Maximum zone-centre phonon frequency without LO shift, density of states near the Fermi level and Fermi velocity computed for a set of crystals of two elements

The table lists the maximum zone-centre phonon frequency without LO shift, density of states near the Fermi level and Fermi velocity of 12 crystals of two elements, calculated with BEEF-vdW in VASP.

```
crystal               max. phonon at Γ, no LO shift (cm⁻¹)  DOS within 0.2 eV of the Fermi level (states/eV per atom)  mean Fermi velocity (×10⁵ m/s)
Ti3Sn (Cu3Au type)                                     238                                                        1.5                           1.941
TiPd (Pmma)                                            231                                                        1.3                           2.744
Cu2Mo (P6/mmm)                                         244                                                        1.0                           2.861
VSe (WC type)                                          292                                                        1.0                           2.805
TaPd (P4/mmm)                                          173                                                        0.8                           4.870
Cu2Ir (CdI2 type)                                      229                                                        0.7                           4.001
TiIr3 (Cu3Au type)                                     202                                                        0.7                           4.530
VMo (CsCl type)                                        289                                                        0.7                           6.440
TiNi3 (Cu3Au type)                                     266                                                        0.7                           1.613
TiAl3 (Cu3Au type)                                     353                                                        0.6                           5.060
In2Rh (antifluorite)                                   147                                                        0.6                           8.024
SiTe2 (CdI2 type)                                      298                                                        0.5                           5.133
```

Among these crystals, the maximum zone-centre phonon frequency without LO shift is highest for TiAl3 (353 cm⁻¹) and lowest for In2Rh (147 cm⁻¹). The table shows no clear relation between the density of states near the Fermi level and the maximum zone-centre phonon frequency without LO shift.